Results on mean nearest-neighbour distance and density for crystals that contain tin

For 15 crystals that contain tin, mean nearest-neighbour distance and density were calculated with UPET 0.3.1 at the PET-MAD-S 1.6 level, and the results are collected below. As for the mean atomic mass, it is given by the formula rather than computed.

```
crystal              mean nearest-neighbour distance (Å)  density (g/cm³)  mean atomic mass (u)
SnPb4Te5 (R-3m)                                     3.25            7.599                158.55
Ge2Sn2Te3S (Pmmm)                                   2.97            5.965                 99.69
ZrTi2Sn2Pb2 (Fmmm)                                  2.95            8.733                119.83
In4Ag5Sn (Cm)                                       2.89            8.662                111.73
Ge5SnTe6 (Pm)                                       2.84            5.977                103.95
HfSnSe4 (P4/mmm)                                    2.84            6.859                102.18
GeSn5 (Cm)                                          2.74            5.520                111.03
Ni2Cu3Pd4Sn3 (P3m1)                                 2.57           10.236                 90.82
Ge11Sn5 (P3m1)                                      2.53            5.379                 87.03
Si5Ge3Sn4 (Cm)                                      2.47            4.297                 69.43
Si5Sn3 (R3m)                                        2.45            4.060                 62.07
Si4Ge3Sn (P3m1)                                     2.42            4.097                 56.12
HfSn5C6 (P31m)                                      2.18            7.272                 70.34
SrTiSnPbO6 (R3m)                                    2.11            7.236                 55.74
SnSiO4 (Cc)                                         1.67            3.405                 35.13
```

At 3.25 Å, the mean nearest-neighbour distance of SnPb4Te5 is the largest in the set, while SnSiO4 comes lowest with 1.67 Å. Crystals with a larger mean nearest-neighbour distance mostly have a higher mean atomic mass as well, though not in every case. The trend does not hold for Ge2Sn2Te3S and GeSn5. Although Ge2Sn2Te3S has the larger mean nearest-neighbour distance (2.97 Å against 2.74 Å), its mean atomic mass is lower: 99.69 u against 111.03 u.